Crystals that contain molybdenum, with calculated volume per atom and density of states near the Fermi level

Listed below are 8 crystals that contain molybdenum together with their volume per atom and density of states near the Fermi level. The values come from BLYP calculations performed in Quantum ESPRESSO 7.5.

\begin{tabular}{lrr}
\hline
crystal & volume per atom (Å³) & DOS within 0.2 eV of the Fermi level (states/eV per atom) \\
\hline
AlRu2Mo (Heusler) & 14.9 & 1.06 \\
TiMoN2 (P6\_3/mmc) & 10.3 & 0.67 \\
WMoN2 (P-6m2) & 10.7 & 0.62 \\
MoB2 (P6/mmm) & 9.2 & 0.55 \\
W4Mo (C2/m) & 16.6 & 0.54 \\
NbMoN2 (P6\_3/mmc) & 11.0 & 0.31 \\
TaMoN2 (P6\_3/mmc) & 10.9 & 0.29 \\
TiMoN2 (Pmm2) & 10.3 & 0.09 \\
\hline
\end{tabular}

Comparing the volume per atom with the density of states near the Fermi level across the table reveals no consistent pattern. Of the crystals in the table, 5 contain nitrogen. Their mean density of states near the Fermi level is 0.40 states/eV per atom, while that of the rest is 0.72 states/eV per atom. The density of states near the Fermi level is highest for AlRu2Mo and lowest for TiMoN2 (Pmm2), with values of 1.06 states/eV per atom and 0.09 states/eV per atom respectively.